The degree of spin polarisation near the Fermi level and Fermi velocity of 10 crystals that contain iron appear in the table that follows. They come from calculations with PBEsol, carried out in VASP. All geometries were taken from earlier relaxations with PBE. The mean atomic mass is not a result of the calculations. It follows directly from the chemical formula.

| crystal | mean atomic mass (u) | degree of spin polarisation (%) | mean Fermi velocity (×10⁵ m/s) |
|---|---|---|---|
| MgFeO2 (P4/mmm) | 28 | 59.4 | 3.902 |
| ZrInFeAu (P4mm) | 115 | 9.0 | 3.598 |
| SrFeO2 (P4/mmm) | 44 | 68.7 | 3.257 |
| FePbO2 (P4/mmm) | 74 | 71.8 | 3.168 |
| FeSb (NiAs type) | 89 | 46.7 | 2.815 |
| FeCo2Ni (C2/m) | 58 | 71.0 | 2.635 |
| FeGe (zinc blende) | 64 | 72.1 | 2.041 |
| FeCoB2 (Amm2) | 34 | 33.0 | 2.037 |
| Fe2BiP (P-6m2) | 88 | 67.8 | 1.960 |
| FeCuSe2 (P3m1) | 69 | 36.3 | 1.924 |

At one end of the range of degrees of spin polarisation near the Fermi level stands FeGe, with 72.1 %. At the other end is ZrInFeAu, with 9.0 %. In this table there is no clear relation between the degree of spin polarisation near the Fermi level and the mean atomic mass. A near match in degree of spin polarisation near the Fermi level between SrFeO2 and Fe2BiP (68.7 % against 67.8 %) does not carry over to the mean atomic mass, which is 44 u for SrFeO2 and 88 u for Fe2BiP.